## Calculated density of states near the Fermi level and formation energy for crystals of space group C2

The values in this table were calculated, not taken from elsewhere: density of states near the Fermi level and formation energy for 11 crystals of space group C2, from PBEsol runs in CP2K.

```
crystal,DOS within 0.2 eV of the Fermi level (states/eV per atom),formation energy (eV/atom)
V2Si3Ge,0.55,-0.4309
In5Sn,0.47,0.0000
NiCu4Sn,0.42,0.0838
Ta3SiGe5,0.36,-0.3171
Cu4PdSn,0.35,-0.0171
Zr2Si3Ge,0.33,-0.6506
Hf2Si3Ge,0.30,-0.5804
Cu4AgSn,0.28,0.1120
Au5Sn,0.28,-0.0384
Ag5Sn,0.27,-0.0147
Cu4AuSn,0.27,0.0443
```

Plotting the density of states near the Fermi level against the formation energy for these crystals gave no clear pattern.